Computed ionisation energy and band gap for films that contain aluminium

This table lists 8 films that contain aluminium with their ionisation energy and band gap. All values were calculated with HSE06 in the unnamed plane-wave code. These calculations start from structures that had already been relaxed with PBE.

| crystal | crystal structure | film | ionisation energy (eV) | band gap (eV) |
|---|---|---|---|---|
| Al2O3(100) | Pbcn | 10.6 Å | 7.23 | 5.6 |
| AlInO3(11-20) | R3c | 7.8 Å | 7.52 | 3.2 |
| Al6As5P(10-10) | P31m | 6.0 Å | 5.96 | 1.7 |
| ScAlMgO4(11-20) | R3m | 8.2 Å | 6.64 | 5.0 |
| Al2Ga3AsP4(11-20) | R3m | 7.9 Å | 5.91 | 2.0 |
| AlInCu2O4(11-20) | P-3m1 | 6.2 Å | 5.45 | 1.7 |
| NbAlO4(100) | C2/m | 5.8 Å | 8.66 | 5.2 |
| ZnAlInO4(11-20) | R3m | 4.9 Å | 6.59 | 2.7 |

As a tendency, ionisation energy and band gap rise together. Entries with a higher ionisation energy generally show a larger band gap. One exception is AlInO3(11-20): its ionisation energy is higher than that of Al2O3(100) (7.52 eV against 7.23 eV), yet its band gap is smaller, at 3.2 eV against 5.6 eV. Similar ionisation energy (6.64 eV for ScAlMgO4(11-20), 6.59 eV for ZnAlInO4(11-20)) goes here with a clearly different band gap (5.0 eV and 2.7 eV).